# Density and melting point computed for crystals with the antifluorite structure

This file covers 8 crystals with the antifluorite structure. Their density and melting point are results of calculations with PBEsol in VASP, not measured values. Melting points come from a machine-learned potential, with a correction to PBEsol.

```
crystal  density (g/cm³)  melting point (K)
Ga2Pt               10.7             1082.3
Ga2Au                9.9              689.0
Al2Au                7.7             1207.5
Rb2Te                3.3              886.6
Rb2Se                3.3              924.1
Mg2Ge                3.1             1102.6
Ca2Ge                2.8             1193.4
K2Te                 2.6              871.6
```

No systematic connection between the density and the melting point is apparent in these data.